Maximum gap near the Fermi level and outward shift of the neighbours of point defects in crystals that contain gallium

The table below lists the maximum gap near the Fermi level and outward shift of the neighbours of 8 point defects in crystals that contain gallium, all calculated with PBEsol in VASP.

```
crystal     crystal structure                                            defect  max. gap near the Fermi level (eV)  mean outward shift of neighbours (Å)
AlGaCu2Se4                I-4               Ga-on-Al antisite, cell of 32 atoms                               0.418                                   0.0
GaAl3N4                    Pm         N vacancy (site 1 of 4), cell of 31 atoms                               2.555                                   0.0
Ga3InP4                   R3m  Ga-on-P antisite (site 3 of 4), cell of 32 atoms                               0.347                                   0.1
Ga2O3                    R-3c                       O vacancy, cell of 39 atoms                               2.094                                  −0.1
NbGaO4                 Pmc2_1                      Ga vacancy, cell of 23 atoms                               0.872                                  −0.4
Ga2In3AsP4                R3m        Ga vacancy (next to 4 P), cell of 29 atoms                               0.391                                  −0.2
AlGaIn2O6               P-6m2        O vacancy (next to 1 Al), cell of 29 atoms                               0.891                                   0.2
Sr2VGaO6                Fm-3m                      Sr vacancy, cell of 39 atoms                               1.544                                   0.0
```

The largest outward shift of the neighbours in the table belongs to the O vacancy in AlGaIn2O6 (0.2 Å). The smallest outward shift of the neighbours belongs to the Ga vacancy in NbGaO4 (−0.4 Å). In this table, outward shift of the neighbours and maximum gap near the Fermi level show no clear relation to each other.